**Crystals of space group P4/nmm that contain silicon: lattice parameter a and transverse speed of sound**

The following table gathers calculated lattice parameter a and transverse speed of sound for 12 crystals of space group P4/nmm that contain silicon. The calculations were performed in the unnamed code at the PBEsol level.

| crystal | a (Å) | transverse speed of sound (km/s) |
|---|---|---|
| ThCu2Si2 | 4.0977 | 2.86 |
| RuSiGe | 4.0949 | 3.35 |
| LiAlSi | 3.9760 | 3.37 |
| ZnFe2Co4Si | 3.9304 | 3.47 |
| TaSiSb | 3.6359 | 3.18 |
| ZrSiS | 3.5222 | 4.33 |
| HfSiS | 3.5015 | 3.49 |
| WSiAs | 3.4532 | 2.85 |
| MoSiAs | 3.4383 | 3.51 |
| TaSiP | 3.3999 | 3.53 |
| WSiGe | 3.2520 | 3.91 |
| MoSiGe | 3.2427 | 4.61 |

A higher transverse speed of sound tends to go with a smaller lattice parameter a in this table. Compare LiAlSi with WSiAs. With 3.37 km/s against 2.85 km/s, LiAlSi has a higher transverse speed of sound, yet its lattice parameter a of 3.9760 Å is larger than the 3.4532 Å of WSiAs. The transverse speed of sound ranges from 2.85 km/s for WSiAs to 4.61 km/s for MoSiGe. The 3 crystals that contain germanium have a mean transverse speed of sound of 3.96 km/s, the remainder one of 3.40 km/s.